Table of minimum direct gap and formation energy for crystals of two elements

Each of the 8 crystals of two elements in the table was calculated with PBEsol in VASP, and the rows give the resulting minimum direct gap and formation energy.

<table>
<tr><th>crystal</th><th>minimum direct gap (eV)</th><th>formation energy (eV/atom)</th></tr>
<tr><td>Na2Te3 (Cmce)</td><td>0.6</td><td>-0.5248</td></tr>
<tr><td>AuP2 (P2_1/c)</td><td>0.4</td><td>-0.0562</td></tr>
<tr><td>CdS (NiAs type)</td><td>0.6</td><td>-0.4918</td></tr>
<tr><td>TlCl (rock salt)</td><td>2.1</td><td>-0.9588</td></tr>
<tr><td>SiGe (P-3m1)</td><td>0.6</td><td>0.0253</td></tr>
<tr><td>SnO2 (P2_1)</td><td>2.1</td><td>-1.3245</td></tr>
<tr><td>RhF3 (R-3c)</td><td>1.0</td><td>-1.5304</td></tr>
<tr><td>Si5Ge (P2/m)</td><td>0.6</td><td>0.0077</td></tr>
</table>

No crystal here exceeds SiGe in formation energy, which reaches 0.0253 eV/atom, and none falls below RhF3, which comes to -1.5304 eV/atom. Crystals with a higher formation energy tend to have a smaller minimum direct gap. SiGe and AuP2 go against this tendency: SiGe has the higher formation energy (0.0253 eV/atom against -0.0562 eV/atom), yet its minimum direct gap is larger, 0.6 eV against 0.4 eV.